### Table of density, formation energy and mean nearest-neighbour distance: crystals that contain rhodium

For this sheet I ran r2SCAN calculations in VASP on 8 crystals that contain rhodium. The table gives the resulting density, formation energy and mean nearest-neighbour distance. The column of mean atomic mass needs no calculation, since the formula determines it.

| crystal | density (g/cm³) | formation energy (eV/atom) | mean atomic mass (u) | mean nearest-neighbour distance (Å) |
|---|---|---|---|---|
| RhPb2 (I4/mcm) | 12.9 | −0.114 | 172 | 2.9120 |
| LaRh2 (cubic Laves) | 10.2 | −0.749 | 115 | 2.8618 |
| CuRh2Te4 (spinel) | 7.7 | −0.411 | 111 | 2.5954 |
| LaRhAs (I4_1md) | 8.0 | −1.300 | 106 | 2.7054 |
| Zr2AlRh4As (R-3m) | 9.1 | −0.851 | 87 | 2.6363 |
| CuRh (WC type) | 10.7 | 0.086 | 83 | 2.6288 |
| ScRh3B (Pm-3m) | 8.8 | −0.807 | 73 | 2.2178 |
| Co3Rh (Cu3Au type) | 9.8 | −0.021 | 70 | 2.5624 |

In most cases, the crystal with the larger mean nearest-neighbour distance also has the higher mean atomic mass. The tendency does not hold for Zr2AlRh4As and CuRh2Te4: although the mean nearest-neighbour distance of Zr2AlRh4As (2.6363 Å) is larger than that of CuRh2Te4 (2.5954 Å), the mean atomic mass of Zr2AlRh4As (87 u) is lower than that of CuRh2Te4 (111 u).